## Calculated band gap and effective electron mass of crystals of three elements

For 8 crystals of three elements, the table gives the band gap and effective electron mass as calculated with WC in SIESTA.

```
crystal,structure,band gap (eV),electron mass (mₑ)
Zn2AsI,R3m,0.3,0.07
GaInN2,R-3m,0.3,0.30
Zn3MoN4,Pmc2_1,0.4,0.80
ZrRuTe,half-Heusler,1.0,0.37
GaAlP2,P-4m2,1.5,0.43
LuYO3,I4/mcm,1.9,1.07
SrCdF4,P4/mmm,4.1,0.49
Ca4Cl5F3,Pm,4.8,1.12
```

As a tendency, a larger band gap is found together with a larger effective electron mass. Zn3MoN4 runs against this tendency: its effective electron mass is larger than that of GaAlP2 (0.80 mₑ vs. 0.43 mₑ), but its band gap is smaller (0.4 eV vs. 1.5 eV).